The table below covers 18 point defects in crystals that contain tin. Its columns give the change in volume per atom and distance to the site's neighbours. None of these values was measured. They come from MACE-MPA-0 calculations in MACE.

| crystal | crystal structure | defect | change in volume (%) | mean distance to neighbours (Å) |
|---|---|---|---|---|
| GeSnO4 | Cmmm | Sb-doped, cell of 24 atoms | 4.4 | 2.0282 |
| Si3GeSn2N8 | Pm | Sb-doped, cell of 28 atoms | 4.3 | 2.0032 |
| CdSnO3 | Pnma | 4.17% Se | 3.8 | 2.4902 |
| Si2Ge5Sn | Cm | 10% In | 3.1 | 2.6389 |
| IrSn2 | fluorite | 25% Pt | 1.6 | 2.8119 |
| GeSn | P3m1 | 6.25% Bi | 1.0 | 2.7988 |
| LiPd2Sn | Heusler | Au-doped, cell of 32 atoms | 0.9 | 2.7784 |
| ScSn3 | P6_3/mmc | 25% Lu | 0.6 | 3.3044 |
| V3Sn | Pm-3n | Mo-doped, cell of 32 atoms | 0.6 | 2.8821 |
| Si7Ge3Sn2 | P3m1 | Ga-doped, cell of 36 atoms | 0.5 | 2.4946 |
| Sn2TeS3 | R-3m | Bi-doped, cell of 24 atoms | 0.1 | 3.0431 |
| GeSn2C | P-4m2 | 25% N | 0.0 | 2.2908 |
| Hf2CoAuSn2 | R3m | Ni-doped, cell of 24 atoms | 0.0 | 2.6555 |
| SnO2 | I4_1/amd | N-doped, cell of 30 atoms | −0.1 | 2.0352 |
| Si4Sn3 | R3m | 5.56% Al | −0.8 | 2.4824 |
| CaSnO3 | R-3 | 12.5% Ga | −1.0 | 2.0707 |
| Rh2Sn | Pnma | Ga-doped, cell of 24 atoms | −1.4 | 2.6966 |
| SiSn | Pmm2 | 12.5% As | −2.3 | 2.6088 |

There is no clear link between the change in volume per atom and the distance to the site's neighbours here. The 4 crystals that contain oxygen have a mean distance to the site's neighbours of 2.1561 Å. For the others the mean is 2.6778 Å. The largest distance to the site's neighbours belongs to ScSn3 with 25% Lu (3.3044 Å). The smallest distance to the site's neighbours belongs to Sb-doped Si3GeSn2N8 (2.0032 Å).